### Calculated volume per atom and density, crystals of three elements

The volume per atom and density given here for 10 crystals of three elements came from PBE calculations run in VASP 6.6.1. Unlike the other columns, the mean atomic mass came directly from the formula of each crystal.

| crystal | mean atomic mass (u) | volume per atom (Å³) | density (g/cm³) |
|---|---|---|---|
| GeSnO4 (I4_1/a) | 42.6 | 10.8 | 6.53 |
| Mg7GeN6 (Ibam) | 23.3 | 12.1 | 3.21 |
| B5Sb3N2 (Imm2) | 44.7 | 12.7 | 5.83 |
| Fe6Pd5Pt (P4/mmm) | 88.5 | 13.8 | 10.62 |
| Na5In3O4 (C2/m) | 43.6 | 18.7 | 3.87 |
| CdZnS2 (Pmmn) | 60.5 | 18.7 | 5.36 |
| Cs2SnF6 (P-3m1) | 55.4 | 20.7 | 4.44 |
| Al5GaAs6 (P31m) | 54.5 | 23.6 | 3.84 |
| MgGa2Se4 (I-42m) | 68.5 | 26.1 | 4.35 |
| In3SbAs2 (Cm) | 102.7 | 31.9 | 5.35 |

In3SbAs2 came out with the largest volume per atom (31.9 Å³), while GeSnO4 had the smallest (10.8 Å³). A higher mean atomic mass tended to go with a larger volume per atom in this table. An example that did not follow was Fe6Pd5Pt against Al5GaAs6. The mean atomic mass was 88.5 u for Fe6Pd5Pt and 54.5 u for Al5GaAs6, yet the volume per atom of Fe6Pd5Pt (13.8 Å³) was smaller than that of Al5GaAs6 (23.6 Å³).